**How crystals that contain antimony compare in estimated Vickers hardness, volume per atom, minimum optical phonon frequency and bulk modulus**

Each of the 10 crystals that contain antimony in this table has its estimated Vickers hardness, volume per atom, minimum optical phonon frequency and bulk modulus from a PET-OMat-S calculation run in UPET 0.3.1.

```json
[
  {"crystal": "GaIn2Sb3 (Imm2)", "estimated Vickers hardness (GPa)": 2.9, "volume per atom (Å³)": 34.25, "min. optical phonon at Γ (cm⁻¹)": 36, "bulk modulus (GPa)": 38},
  {"crystal": "Al2GaInSb4 (Cm)", "estimated Vickers hardness (GPa)": 3.7, "volume per atom (Å³)": 31.64, "min. optical phonon at Γ (cm⁻¹)": 37, "bulk modulus (GPa)": 44},
  {"crystal": "AlGa4InSb6 (Cm)", "estimated Vickers hardness (GPa)": 3.9, "volume per atom (Å³)": 31.09, "min. optical phonon at Γ (cm⁻¹)": 37, "bulk modulus (GPa)": 42},
  {"crystal": "AlSb (wurtzite)", "estimated Vickers hardness (GPa)": 4.2, "volume per atom (Å³)": 30.24, "min. optical phonon at Γ (cm⁻¹)": 50, "bulk modulus (GPa)": 47},
  {"crystal": "GaIn3SbAs3 (R3m)", "estimated Vickers hardness (GPa)": 3.9, "volume per atom (Å³)": 29.74, "min. optical phonon at Γ (cm⁻¹)": 34, "bulk modulus (GPa)": 47},
  {"crystal": "GaIn2SbP2 (Imm2)", "estimated Vickers hardness (GPa)": 4.6, "volume per atom (Å³)": 27.41, "min. optical phonon at Γ (cm⁻¹)": 60, "bulk modulus (GPa)": 53},
  {"crystal": "Al3Ga2Sb2As3 (Cm)", "estimated Vickers hardness (GPa)": 5.2, "volume per atom (Å³)": 26.01, "min. optical phonon at Γ (cm⁻¹)": 52, "bulk modulus (GPa)": 56},
  {"crystal": "Al4SbAs2P (R3m)", "estimated Vickers hardness (GPa)": 5.4, "volume per atom (Å³)": 24.37, "min. optical phonon at Γ (cm⁻¹)": 47, "bulk modulus (GPa)": 63},
  {"crystal": "Al8SbAs7 (Pm)", "estimated Vickers hardness (GPa)": 5.8, "volume per atom (Å³)": 24.31, "min. optical phonon at Γ (cm⁻¹)": 57, "bulk modulus (GPa)": 66},
  {"crystal": "Ga4SbAsP2 (Amm2)", "estimated Vickers hardness (GPa)": 5.8, "volume per atom (Å³)": 23.78, "min. optical phonon at Γ (cm⁻¹)": 47, "bulk modulus (GPa)": 59}
]
```

As a rule, though not without exceptions, the estimated Vickers hardness is higher where the bulk modulus is higher. One pair that goes against it is Al2GaInSb4 and AlGa4InSb6. Although Al2GaInSb4 has the higher bulk modulus, 44 GPa compared with 42 GPa, its estimated Vickers hardness of 3.7 GPa is lower than the 3.9 GPa of AlGa4InSb6. A mean bulk modulus of 45 GPa for the 5 crystals that contain indium stands against 58 GPa for all the others. At the top stands Al8SbAs7, whose bulk modulus of 66 GPa is the highest in the table. At the other end lies GaIn2Sb3, at 38 GPa.